Computed density and volume per atom of selected crystals that contain selenium

For 10 crystals that contain selenium, the density and volume per atom were calculated with PBE, using the unnamed code, and are listed in the table. Mean atomic masses are derived from the formulas and are not outputs of the calculations.

```
crystal	structure	density (g/cm³)	volume per atom (Å³)	mean atomic mass (u)
Na2Se3	P-3m1	3.30	28.5	56.6
CaSe	rock salt	3.74	26.4	59.5
PtRuSe3	cubic perovskite	8.07	21.9	106.6
Sc2GeSe	Pmmm	2.92	34.3	60.4
WSe3	Cu3Au type	9.46	18.5	105.2
GaSe2	cubic Laves	5.27	23.9	75.9
ZnSe	P4_12_12	5.16	23.2	72.2
ZnCd2Se3	P6/mmm	4.04	36.1	87.9
Pb3Se	P6/mmm	6.68	43.5	175.1
BaCd3Se4	P4/mmm	3.14	52.2	98.8
```

The highest density in the table belongs to WSe3, at 9.46 g/cm³, and the lowest to Sc2GeSe, at 2.92 g/cm³. In most cases, a crystal whose mean atomic mass is higher also has a higher density. Compare BaCd3Se4 with ZnSe: the mean atomic mass is 98.8 u for BaCd3Se4 and 72.2 u for ZnSe, so BaCd3Se4 has the higher mean atomic mass. Its density, however, is lower, 3.14 g/cm³ against 5.16 g/cm³. Although the atoms of BaCd3Se4 are heavier than those of ZnSe, BaCd3Se4 is less dense. Its volume per atom of 52.2 Å³, compared with 23.2 Å³, more than offsets the extra mass. Compared with measurement, PBE usually gives slightly larger volumes and therefore slightly lower densities.